## Volume per atom and formation energy for a set of crystals that contain strontium

Calculations with PBEsol, carried out in GPAW, yielded the volume per atom and formation energy of the 10 crystals that contain strontium shown in the table.

```
crystal     structure  volume per atom (Å³)  formation energy (eV/atom)
SrHgCl3           R3c                  30.3                      -1.567
Sr2AlCdHg4       R-3m                  24.5                      -0.368
Sr2VInS6         Pmm2                  23.9                      -1.178
SrScCuS3         Cmcm                  19.4                      -1.698
BaSrF4           R-3m                  17.7                      -3.887
SrTeO3         P2_1/m                  16.1                      -2.009
SrCaO2           R-3m                  15.2                      -2.883
BaSrSb2O6          Cm                  14.7                      -2.092
SrMgF4         P4/mmm                  13.0                      -3.564
BaSrTi2O6      P4/mmm                  12.2                      -3.205
```

Crystals with a higher formation energy tend to have a larger volume per atom as well. An exception is formed by BaSrSb2O6 and BaSrF4: BaSrSb2O6 has the higher formation energy (-2.092 eV/atom against -3.887 eV/atom), yet its volume per atom is smaller (14.7 Å³ against 17.7 Å³). The mean volume per atom is 14.6 Å³ among the 4 crystals that contain oxygen and 21.5 Å³ among the others. With 30.3 Å³, the volume per atom of SrHgCl3 is the largest in the table. That of BaSrTi2O6, 12.2 Å³, is the smallest.